Calculated densities of states near the Fermi level for crystals of three elements

For 12 crystals of three elements, the densities of states near the Fermi level were calculated with PBEsol using FLEUR. The values are given below. Structural relaxation was done separately with r2SCAN, and the relaxed structures were used as input. Unlike the other columns, the mean atomic mass is taken from the formula rather than from the calculations.

| crystal | structure | DOS within 0.2 eV of the Fermi level (states/eV per atom) | mean atomic mass (u) |
|---|---|---|---|
| HfNbN2 | P-6m2 | 0.339 | 75 |
| TiNbSi | P-62m | 0.810 | 56 |
| Zn3TeSe2 | P-3m1 | 0.270 | 80 |
| BaCu2As2 | I4/mmm | 0.476 | 83 |
| Ti4CrN5 | I4/m | 0.529 | 31 |
| GeSnS4 | Cmmm | 0.145 | 53 |
| Hf4NbN5 | R-3m | 0.303 | 88 |
| NiIrSi2 | Pmm2 | 0.288 | 77 |
| Co2NiSi6 | P-3m1 | 0.222 | 38 |
| FeCo3Ge | Cmcm | 0.815 | 61 |
| Sc2AlSi2 | Immm | 0.510 | 35 |
| Ta2Nb3N5 | R-3m | 0.454 | 71 |

In this set of crystals, density of states near the Fermi level and mean atomic mass do not appear to be related in any clear way. In terms of density of states near the Fermi level, FeCo3Ge comes out on top with 0.815 states/eV per atom, and GeSnS4 at the bottom with 0.145 states/eV per atom.